Distance to the site's neighbours and change in volume per atom of point defects in crystals that contain gallium

This table contains calculated values of distance to the site's neighbours and change in volume per atom for 10 point defects in crystals that contain gallium. All calculations were done in UPET 0.3.1 using PET-OMat-S.

```
crystal,crystal structure,defect,mean distance to neighbours (Å),change in volume (%)
GaIn2Sb2As,Imm2,10% Cd,2.782,-0.41
GaSb,wurtzite,25% Ge,2.699,2.43
GaInS3,R3c,"Sn-doped, cell of 30 atoms",2.626,0.44
Ca3Ga8,Immm,6.25% Zn,2.476,-0.72
Al2Ga3InP6,Pmm2,"Zn-doped, cell of 24 atoms",2.384,0.00
GaP,wurtzite,5.56% Zn,2.374,-0.02
AlGa3P4,P3m1,16.7% Si,2.312,-0.97
GaAlN2,P3m1,4.17% Si,2.267,3.29
Ga2O3,C2/m,12.5% Sn,2.035,5.33
GaAlAs2,P3m1,"C-doped, cell of 36 atoms",2.025,-3.70
```

With 5.33 %, Ga2O3 with 12.5% Sn has the largest change in volume per atom in the table, while C-doped GaAlAs2 has the smallest, -3.70 %. A clear trend of the distance to the site's neighbours with the change in volume per atom is not found for these crystals.